**Debye temperature, volume per atom, elastic constant C13 and minimum optical phonon frequency across crystals of space group R3**

Here are the Debye temperature, volume per atom, elastic constant C13 and minimum optical phonon frequency of 19 crystals of space group R3, as obtained from PET-OMat-S calculations with UPET 0.3.1.

\begin{tabular}{lrrrr}
\hline
crystal & elastic Debye temperature (K) & volume per atom (Å³) & C13 (GPa) & min. optical phonon at Γ (cm⁻¹) \\
\hline
TaWMoP3 & 477.5 & 15.011 & 153.8 & 145.7 \\
YFeBi2O6 & 291.6 & 14.478 & 48.6 & 74.6 \\
Ru4SiGe3 & 384.7 & 14.297 & 102.1 & 114.2 \\
Ge7C5 & 571.2 & 14.063 & 19.5 & 106.1 \\
ScGaBi2O6 & 331.1 & 13.305 & 46.1 & 80.8 \\
Sc2FeBiO6 & 464.5 & 12.520 & 88.6 & 122.8 \\
Hf2FeAgO6 & 374.6 & 12.380 & 94.1 & 81.7 \\
Co3IrSi3Ge & 442.0 & 12.005 & 137.0 & 106.5 \\
Ni4Si3Ge & 333.4 & 11.870 & 135.8 & 105.3 \\
Si5SnC6 & 915.1 & 11.358 & 48.1 & 188.2 \\
ScAl5N6 & 811.4 & 11.197 & 106.0 & 185.5 \\
Al2RuBiO6 & 486.9 & 10.771 & 91.8 & 126.8 \\
Al2FeBiO6 & 551.1 & 10.560 & 77.8 & 127.7 \\
TaWMoN3 & 552.9 & 10.506 & 233.8 & 179.0 \\
VCuGe2O6 & 541.8 & 10.399 & 99.8 & 89.8 \\
Ni3SeO6 & 577.6 & 10.054 & 91.9 & 161.8 \\
TiMnAl2O6 & 703.8 & 9.924 & 99.7 & 150.1 \\
Ni3SO6 & 610.6 & 9.379 & 77.7 & 154.2 \\
Li7VO6 & 729.9 & 8.846 & 58.9 & 174.2 \\
\hline
\end{tabular}

- Of all entries, TaWMoN3 has the highest elastic constant C13 (233.8 GPa), while the elastic constant C13 of Ge7C5 is lowest (19.5 GPa).
- For this set, knowing the elastic constant C13 tells you little about the minimum optical phonon frequency.
- A close match in elastic constant C13 does not mean a close minimum optical phonon frequency. YFeBi2O6 and Si5SnC6 have 48.6 GPa and 48.1 GPa, but 74.6 cm⁻¹ and 188.2 cm⁻¹.

The calculations do not settle whether each of these crystals can be made. Some are paper structures only.